### Table of computed maximum atomic spin moment and gap between filled and empty levels for point defects in crystals that contain chlorine

This table gives calculated values of the maximum atomic spin moment and gap between filled and empty levels for 7 point defects in crystals that contain chlorine. The calculations used HSEsol and were carried out in VASP 6.6.1. Prior to these calculations, the structures were relaxed with PBEsol.

```
crystal   crystal structure                                                                         defect  max. spin moment of an atom (μB)  gap between filled and empty levels (eV)
CdCl2                     –                                            Cd vacancy, sheet, cell of 35 atoms                              0.19                                       0.2
Li6MgCl8              Fm-3m                                     Cl vacancy (6-fold site), cell of 29 atoms                              0.02                                       1.0
Cs4IClF2               P4/m                                                     Se-doped, cell of 32 atoms                              0.51                                       1.2
TiAsCl                    –                                            Cl vacancy, sheet, cell of 35 atoms                              0.08                                       0.5
Cs2MnCl4             I4/mmm                                               O interstitial, cell of 29 atoms                              4.50                                       4.0
Ca2AsCl                P3m1  Cl-on-As antisite, +1.5% biaxial strain in the (0001) plane, cell of 36 atoms                              0.00                                       0.7
K2PdCl4              P4/mmm         Cl vacancy, +0.75% biaxial strain in the (001) plane, cell of 27 atoms                              0.68                                       1.8
```

The table shows a tendency for the gap between filled and empty levels to increase along with the maximum atomic spin moment, such that crystals with a larger maximum atomic spin moment mostly have a larger gap between filled and empty levels. The Cd vacancy in CdCl2 and the Cl vacancy in Li6MgCl8 do not follow the tendency. The maximum atomic spin moment is 0.19 μB for the Cd vacancy in CdCl2 and 0.02 μB for the Cl vacancy in Li6MgCl8, so larger for the Cd vacancy in CdCl2, while the gap between filled and empty levels of the Cd vacancy in CdCl2 (0.2 eV) is smaller than that of the Cl vacancy in Li6MgCl8 (1.0 eV).